### Calculated maximum zone-centre phonon frequency without LO shift and lattice parameter a for crystals with the Heusler structure

Calculated quantities: maximum zone-centre phonon frequency without LO shift and lattice parameter a. Set: 17 crystals with the Heusler structure. Method: r2SCAN. Program: unnamed code.

```json
[
  {"crystal": "TiZnIr2", "max. phonon at Γ, no LO shift (cm⁻¹)": 253, "a (Å)": 6.08},
  {"crystal": "Ti2CrPt", "max. phonon at Γ, no LO shift (cm⁻¹)": 282, "a (Å)": 6.14},
  {"crystal": "TiAl2Co", "max. phonon at Γ, no LO shift (cm⁻¹)": 367, "a (Å)": 6.03},
  {"crystal": "Ta2CdMo", "max. phonon at Γ, no LO shift (cm⁻¹)": 200, "a (Å)": 6.57},
  {"crystal": "LiTa2Mo", "max. phonon at Γ, no LO shift (cm⁻¹)": 457, "a (Å)": 6.38},
  {"crystal": "VAlCo2", "max. phonon at Γ, no LO shift (cm⁻¹)": 364, "a (Å)": 5.72},
  {"crystal": "Li2TiAl", "max. phonon at Γ, no LO shift (cm⁻¹)": 478, "a (Å)": 6.17},
  {"crystal": "LaTiPt2", "max. phonon at Γ, no LO shift (cm⁻¹)": 156, "a (Å)": 6.90},
  {"crystal": "LiIn2Sn", "max. phonon at Γ, no LO shift (cm⁻¹)": 150, "a (Å)": 7.35},
  {"crystal": "TiCo2Ge", "max. phonon at Γ, no LO shift (cm⁻¹)": 267, "a (Å)": 5.80},
  {"crystal": "MnAlRu2", "max. phonon at Γ, no LO shift (cm⁻¹)": 341, "a (Å)": 5.95},
  {"crystal": "Ta2ZnMo", "max. phonon at Γ, no LO shift (cm⁻¹)": 213, "a (Å)": 6.40},
  {"crystal": "Ta2HgMo", "max. phonon at Γ, no LO shift (cm⁻¹)": 197, "a (Å)": 6.58},
  {"crystal": "LiCo2Ge", "max. phonon at Γ, no LO shift (cm⁻¹)": 506, "a (Å)": 5.54},
  {"crystal": "LiSc2Ru", "max. phonon at Γ, no LO shift (cm⁻¹)": 392, "a (Å)": 6.52},
  {"crystal": "LiAl2Co", "max. phonon at Γ, no LO shift (cm⁻¹)": 504, "a (Å)": 5.81},
  {"crystal": "LaInCu2", "max. phonon at Γ, no LO shift (cm⁻¹)": 151, "a (Å)": 6.85}
]
```

In general, where the lattice parameter a is larger, the maximum zone-centre phonon frequency without LO shift is lower. The tendency does not hold for LiTa2Mo compared with TiCo2Ge. Although the lattice parameter a of LiTa2Mo is larger (6.38 Å against 5.80 Å), its maximum zone-centre phonon frequency without LO shift, 457 cm⁻¹, is higher than the 267 cm⁻¹ of TiCo2Ge. The comparison of LiSc2Ru with TiZnIr2 gives a further deviation. Although the lattice parameter a of LiSc2Ru is larger (6.52 Å against 6.08 Å), the maximum zone-centre phonon frequency without LO shift of LiSc2Ru is higher (392 cm⁻¹ against 253 cm⁻¹). A close match in lattice parameter a between Ti2CrPt and Li2TiAl (6.14 Å, 6.17 Å) is accompanied by a clear difference in maximum zone-centre phonon frequency without LO shift (282 cm⁻¹, 478 cm⁻¹). Series with one element varied down a group: Ta2ZnMo 6.40 Å, Ta2CdMo 6.57 Å, Ta2HgMo 6.58 Å. The lattice parameter a increases at each step. For the subset of 5 crystals that contain cobalt, the average lattice parameter a is 5.78 Å. The complementary subset averages 6.49 Å.